## Crystals that contain aluminium: Fermi velocity and density of states near the Fermi level

The workflow computed Fermi velocity and density of states near the Fermi level for 9 crystals that contain aluminium. It used optB86b-vdW as the method and VASP as the program. The results are collected in the following table. The crystal structures were relaxed beforehand with PBEsol. The column for mean atomic mass does not come from the calculations. It is derived from the formula of each crystal.

```
crystal                mean atomic mass (u)  mean Fermi velocity (×10⁵ m/s)  DOS within 0.2 eV of the Fermi level (states/eV per atom)
TiAl (C2/m)                           37.42                           3.318                                                        0.7
MnAl2Fe (P4/mmm)                      41.19                           2.692                                                        0.8
AlNi (CsCl type)                      42.84                           7.478                                                        0.4
CrAlCo2 (Heusler)                     49.21                           1.244                                                        1.0
AlCoCu (half-Heusler)                 49.82                           3.071                                                        0.8
Al2CuAg (Pmmm)                        56.34                          11.132                                                        0.2
TiAlRu2 (P4/mmm)                      69.25                           3.905                                                        0.6
Al2Pt (antifluorite)                  83.01                           9.867                                                        0.4
AlW (Cmcm)                           105.41                           3.926                                                        0.6
```

The highest Fermi velocity in the table is that of Al2CuAg, 11.132 ×10⁵ m/s. The lowest is that of CrAlCo2, 1.244 ×10⁵ m/s. Crystals with a higher density of states near the Fermi level mostly have a lower Fermi velocity.